# Density and volume per atom of crystals of space group F-43m

For 11 crystals of space group F-43m, the density and volume per atom given below were calculated with PET-OMat-S using UPET. The mean atomic mass follows directly from the composition and is not a result of the calculations.

```
crystal     density (g/cm³)  mean atomic mass (u)  volume per atom (Å³)
ErAg4Re              11.467                130.83                  18.9
HfPd5                11.935                118.43                  16.5
FeCuIr4Se8            8.818                108.57                  20.4
LaMgAlAu              6.944                 96.79                  23.1
LaGdNi4               9.178                 88.49                  16.0
Al4FeHgSe8            5.206                 71.15                  22.7
CoNiCuRu              9.729                 70.56                  12.0
Co4NiPdS8             5.155                 46.95                  15.1
ZnCo4CuS8             4.726                 44.37                  15.6
MgCdCo4O8             5.806                 35.75                  10.2
SrMgZrVO6             4.554                 35.01                  12.8
```

MgCdCo4O8 has the smallest volume per atom (10.2 Å³), and LaMgAlAu the largest (23.1 Å³). In most cases the volume per atom is larger where the mean atomic mass is higher. ErAg4Re departs from this: its mean atomic mass is higher than that of LaMgAlAu (130.83 u against 96.79 u), yet its volume per atom is smaller (18.9 Å³ against 23.1 Å³). Crystals that contain cobalt, 4 in number, average a volume per atom of 13.2 Å³, the others 18.6 Å³.